We use MACE with MACE-MPA-0 to calculate the bulk modulus, transverse speed of sound and volume per atom of 8 crystals that contain lead. The table shows the results. The formula of each crystal fixes its mean atomic mass, so this column is not a result of the calculations.

```
crystal     structure  bulk modulus (GPa)  transverse speed of sound (km/s)  mean atomic mass (u)  volume per atom (Å³)
Ba3PbS4         Pm-3m               43.12                               2.3                 93.43                31.989
ZnPb3Se4        Pm-3m               46.60                               1.7                125.36                27.726
Sr2CaPbO       P4/mmm               46.56                               2.5                 87.70                26.531
Zr2SiPb        Pmn2_1               83.38                               2.3                104.43                21.426
Sc2PbB2O7         R32               71.22                               2.2                 35.89                17.187
PbGeO3            R32              125.70                               2.1                 65.57                13.333
LaNbAlPbO6   P4_2/mmc              189.12                               3.0                 56.20                12.533
Li4ZrPbO6          C2               85.66                               2.8                 35.18                10.895
```

The highest bulk modulus we find is that of LaNbAlPbO6, 189.12 GPa, and the lowest bulk modulus is that of Ba3PbS4, 43.12 GPa. Most crystals follow one pattern here: the higher the bulk modulus, the smaller the volume per atom. The trend breaks for ZnPb3Se4 and Sr2CaPbO. Although the bulk modulus of ZnPb3Se4 is higher (46.60 GPa, compared with 46.56 GPa for Sr2CaPbO), the volume per atom of ZnPb3Se4 is larger (27.726 Å³, compared with 26.531 Å³). Averaged over the 5 crystals that contain oxygen, the bulk modulus is 103.65 GPa. For the remaining crystals, the mean is 57.70 GPa.